The table lists density of states near the Fermi level and net spin moment per atom for 7 crystals of two elements. All values were calculated with MS-PBEl in VASP. All crystals were relaxed with PBEsol first.

```
crystal	structure	DOS within 0.2 eV of the Fermi level (states/eV per atom)	net moment per atom (μB)
GaFe3	P6_3/mmc	0.54	1.691
Fe3Ge	P6_3/mmc	0.49	1.651
Co4Ni	C2/m	0.88	1.558
CoPt3	Cu3Au type	1.36	0.770
MnGe2	I4/mcm	0.45	0.590
FeGe2	I4/mcm	0.37	0.420
Ti2Cu3	P4/nmm	0.34	0.077
```

Of all entries, CoPt3 shows the highest density of states near the Fermi level (1.36 states/eV per atom) and Ti2Cu3 the lowest (0.34 states/eV per atom). Sorting by net spin moment per atom brings out a trend. A larger net spin moment per atom generally means a higher density of states near the Fermi level. Against the trend, GaFe3 has a larger net spin moment per atom than CoPt3, 1.691 μB against 0.770 μB, and a density of states near the Fermi level that is lower, 0.54 states/eV per atom against 1.36 states/eV per atom. Of the crystals listed, 3 contain germanium. For them the density of states near the Fermi level averages 0.44 states/eV per atom. The remaining crystals average 0.78 states/eV per atom.